### Worked example: density of states near the Fermi level, surface energy and work function of films that contain arsenic

Consider the following 9 films that contain arsenic. Their density of states near the Fermi level, surface energy and work function were calculated using GPAW 26.7.0 at the PBEsol level, and the results are given in the table.

```
crystal          crystal structure    film  DOS within 0.2 eV of the Fermi level (states/eV per atom)  surface energy (J/m²)  work function (eV)
ZnCoAsBr(11-20)                R3m   5.3 Å                                                      0.816                   0.38                4.77
Ga3Bi2As(010)                 Imm2  19.4 Å                                                      0.043                   0.42                4.21
In2AsP(11-20)                 R-3m   9.8 Å                                                      0.547                   0.71                4.59
BaNi2As2(100)               I4/mmm   4.1 Å                                                      0.632                   0.79                4.48
SrCu2As2(100)               I4/mmm   6.2 Å                                                      0.392                   0.93                3.87
CoNiSbAs(11-20)               P3m1   7.4 Å                                                      0.778                   1.20                4.78
MoAs2(100)                    C2/m   4.0 Å                                                      0.669                   1.37                4.54
YCuAsP(100)                 P4/nmm   5.7 Å                                                      0.586                   1.53                4.40
NbMnAs2(11-20)               P-3m1   5.1 Å                                                      0.627                   1.66                4.56
```

No crystal in the table exceeds the density of states near the Fermi level of ZnCoAsBr(11-20), which is 0.816 states/eV per atom, and none falls below that of Ga3Bi2As(010), which is 0.043 states/eV per atom. The work function and the density of states near the Fermi level broadly rise together: the crystals with a larger work function are, for the most part, those with a higher density of states near the Fermi level. This does not hold for every pair. Although the work function of In2AsP(11-20) (4.59 eV) is larger than that of BaNi2As2(100) (4.48 eV), the density of states near the Fermi level of In2AsP(11-20) is lower: 0.547 states/eV per atom against 0.632 states/eV per atom.